Calculated formation energy and mean nearest-neighbour distance for crystals that contain tin

For 11 crystals that contain tin we calculated the formation energy and mean nearest-neighbour distance with PET-OMat-S+D3(BJ) in UPET 0.3.1, and the results are gathered in the table below. The mean atomic mass is not a result of the calculations but follows directly from the chemical formula.

| crystal | formation energy (eV/atom) | mean atomic mass (u) | mean nearest-neighbour distance (Å) |
|---|---|---|---|
| Sn3N4 (P6_3/m) | 0.1557 | 58.88 | 2.0381 |
| GeSn2N4 (P2_1/m) | 0.0707 | 52.30 | 1.9295 |
| MgCdSn2Sb4 (I-4) | 0.0017 | 107.65 | 2.8073 |
| CdAu2SnS4 (I-42m) | -0.2590 | 94.16 | 2.4737 |
| Sn2TeSe2S (P2/m) | -0.3242 | 92.50 | 2.7232 |
| Pt2Sn2SeS7 (P3m1) | -0.4716 | 77.58 | 2.5019 |
| Sn2SeS3 (Pm) | -0.4985 | 68.76 | 2.6039 |
| Sn2SeS3 (P-3m1) | -0.5006 | 68.76 | 2.6097 |
| Pd3Sn (Cu3Au type) | -0.5729 | 109.49 | 2.8173 |
| Hf3GeSn2N8 (Pm) | -0.7559 | 68.40 | 1.9962 |
| Zr2HfSnS8 (Cm) | -1.3716 | 61.34 | 2.5436 |

The mean nearest-neighbour distance and the mean atomic mass broadly move together here, with a larger mean nearest-neighbour distance typically paired with a higher mean atomic mass. Sn2SeS3 (P-3m1) and CdAu2SnS4 break the pattern: Sn2SeS3 (P-3m1) has the larger mean nearest-neighbour distance of the two (2.6097 Å versus 2.4737 Å), and still its mean atomic mass (68.76 u) is lower than that of CdAu2SnS4 (94.16 u). The largest mean nearest-neighbour distance in the table belongs to Pd3Sn (2.8173 Å), and the smallest to GeSn2N4 (1.9295 Å).